The table lists the elastic constant C11, elastic constant C44, elastic constant C12 and density of 8 crystals of two elements, calculated with r2SCAN+rVV10 in VASP 6.6.1.

```
crystal    structure  C11 (GPa)  C44 (GPa)  C12 (GPa)  density (g/cm³)
CoCl2           R-3m       83.9        6.7      31.86             3.53
ZrSe2      CdI2 type      117.8       10.8      24.46             5.37
CdTe        wurtzite       60.5       11.0      35.47             5.74
HgO           P3_221       70.1       17.2      32.26            11.18
CdSe     zinc blende       64.4       21.4      49.10             5.56
LaCd       CsCl type       58.4       34.4      41.02             6.97
ZrCu       CsCl type      150.8       42.6     120.31             7.53
AlIr       CsCl type      360.6      146.2     206.77            13.62
```

When the crystals were compared pairwise, the one with the higher elastic constant C44 usually also had the higher density. The trend was broken by LaCd and HgO: although the elastic constant C44 was higher for LaCd (34.4 GPa) than for HgO (17.2 GPa), the density of LaCd was lower, at 6.97 g/cm³ against 11.18 g/cm³.